Results for crystals that contain sulfur: minimum direct gaps

Values of minimum direct gaps for 11 crystals that contain sulfur are given below. They were calculated with VASP at the SCAN level. The crystal structures were relaxed beforehand with r2SCAN. Mean atomic masses are given from the formula and are not calculation results.

| crystal | structure | minimum direct gap (eV) | mean atomic mass (u) |
|---|---|---|---|
| Pb2TeS | R-3m | 0.831 | 144 |
| TlS | I4/mcm | 1.242 | 118 |
| Zn2PbS3 | P-3m1 | 1.280 | 72 |
| BaMoS4 | I4_1/a | 1.370 | 60 |
| CdS | zinc blende | 1.455 | 72 |
| RbKS3 | Cmc2_1 | 1.770 | 44 |
| CsAgMoS4 | F-43m | 2.057 | 66 |
| MgCd2S3 | Imm2 | 2.177 | 58 |
| La3AgSnS7 | P6_3 | 2.397 | 72 |
| ZnS | wurtzite | 2.732 | 49 |
| KYS2 | R-3m | 3.465 | 48 |

KYS2 and Pb2TeS mark the two ends of the minimum direct gap range. The value is 3.465 eV for KYS2 and 0.831 eV for Pb2TeS. The mean atomic mass and the minimum direct gap tend to move in opposite directions in this table. Compare La3AgSnS7 with BaMoS4. The mean atomic mass is 72 u for La3AgSnS7 and 60 u for BaMoS4. The minimum direct gap is 2.397 eV for La3AgSnS7 and 1.370 eV for BaMoS4, so La3AgSnS7 has the larger minimum direct gap despite its higher mean atomic mass.